# Calculation of densities of states near the Fermi level for crystals of three elements

This table contains 9 crystals of three elements. Their densities of states near the Fermi level were computed in VASP with MS2. The structures used here had been relaxed beforehand with PBE+D3(BJ). The values of mean atomic mass were obtained from the formula, not from the calculations.

```
crystal         mean atomic mass (u)  DOS within 0.2 eV of the Fermi level (states/eV per atom)
TiMoS4 (P2/m)                  45.34                                                      0.517
Sn2Se3S (P3m1)                 84.40                                                      0.358
AlAuH4 (Cmmm)                  38.00                                                      0.048
InAuH4 (Cmmm)                  52.64                                                      0.070
VSbSe4 (P-6m2)                 81.43                                                      0.324
ScAuH4 (Cmmm)                  40.99                                                      0.109
VBiSe4 (P-6m2)                 95.97                                                      0.448
GaAuH4 (Cmmm)                  45.12                                                      0.026
NiPdTe4 (P2/m)                112.59                                                      0.471
```

The highest density of states near the Fermi level in the table is found for TiMoS4 (0.517 states/eV per atom), the lowest for GaAuH4 (0.026 states/eV per atom). A tendency is seen for the density of states near the Fermi level to rise with the mean atomic mass: a higher mean atomic mass mostly goes with a higher density of states near the Fermi level. This tendency is not followed by Sn2Se3S and TiMoS4. Although Sn2Se3S has the higher mean atomic mass (84.40 u, compared with 45.34 u for TiMoS4), its density of states near the Fermi level of 0.358 states/eV per atom is lower than the 0.517 states/eV per atom of TiMoS4. The density of states near the Fermi level does not change in one direction along the series AlAuH4 0.048 states/eV per atom, GaAuH4 0.026 states/eV per atom, InAuH4 0.070 states/eV per atom, in which a single element is replaced by the next one down its group. A mean density of states near the Fermi level of 0.063 states/eV per atom is found for the 4 crystals that contain gold, compared with 0.424 states/eV per atom for the rest. The mean atomic mass is nearly the same for TiMoS4 (45.34 u) and GaAuH4 (45.12 u), but the density of states near the Fermi level differs clearly: 0.517 states/eV per atom against 0.026 states/eV per atom.